The table below lists the net spin moment per atom, density and mean nearest-neighbour distance of 6 crystals that contain barium, calculated with PBEsol in VASP.

```
crystal             net moment per atom (μB)  density (g/cm³)  mean nearest-neighbour distance (Å)
BaAl2RuO6 (P2_1/m)                     0.200             4.53                               1.8554
Ba3Sr3Co2N6 (P-6)                      0.186             5.19                               2.1296
BaCoO3 (P6_3/mmc)                      0.200             6.29                               2.0568
BaYFeCuO5 (P4mm)                       0.486             6.30                               2.0587
Ba2MnWO6 (Fm-3m)                       0.497             7.41                               2.1484
Ba2MgReO6 (Fm-3m)                      0.058             7.42                               2.1309
```

Ba2MgReO6 has the highest density in the table, 7.42 g/cm³, and BaAl2RuO6 the lowest, 4.53 g/cm³. The mean nearest-neighbour distance and the density broadly follow each other in this table: where one is larger, the other is mostly higher.

Against the tendency, the density of Ba3Sr3Co2N6 is lower than that of BaCoO3 (5.19 g/cm³ against 6.29 g/cm³), even though Ba3Sr3Co2N6 has the larger mean nearest-neighbour distance (2.1296 Å against 2.0568 Å). Compare Ba3Sr3Co2N6 (mean nearest-neighbour distance 2.1296 Å, density 5.19 g/cm³) with Ba2MgReO6 (mean nearest-neighbour distance 2.1309 Å, density 7.42 g/cm³): close in the first, clearly apart in the second.